# Computed transverse speed of sound, longitudinal speed of sound, elastic constant C12 and mean nearest-neighbour distance of crystals that contain antimony

The data cover 7 crystals that contain antimony. Their transverse speed of sound, longitudinal speed of sound, elastic constant C12 and mean nearest-neighbour distance were computed in VASP 6.6.1 at the PBEsol level.

```
crystal      structure  transverse speed of sound (km/s)  longitudinal speed of sound (km/s)  C12 (GPa)  mean nearest-neighbour distance (Å)
Al2Ga2Sb3P       P-4m2                               2.7                                4.70         23                               2.5665
NaSbN2           I-42d                               2.6                                4.84         36                               2.1133
Ga2SbP           I-42d                               2.8                                4.88         46                               2.4367
Ga4B2Sb3As3       P3m1                               2.4                                4.48         51                               2.3823
Li2TaSbO6          R-3                               4.0                                6.73         60                               1.9683
AuSb2             Pa-3                               1.7                                3.57         62                               2.7654
IrSbTe           P2_13                               2.8                                4.76         70                               2.6478
```

The largest value of the mean nearest-neighbour distance is 2.7654 Å, for AuSb2. The smallest is 1.9683 Å, for Li2TaSbO6. The longitudinal speed of sound and the mean nearest-neighbour distance tend to move in opposite directions. Where the longitudinal speed of sound is higher, the mean nearest-neighbour distance is mostly smaller. Against the trend, the mean nearest-neighbour distance of IrSbTe is larger than that of Ga4B2Sb3As3, at 2.6478 Å against 2.3823 Å. This holds although the longitudinal speed of sound of IrSbTe is higher, at 4.76 km/s against 4.48 km/s. NaSbN2 and IrSbTe agree closely in longitudinal speed of sound, with 4.84 km/s and 4.76 km/s. They differ clearly in mean nearest-neighbour distance, with 2.1133 Å and 2.6478 Å.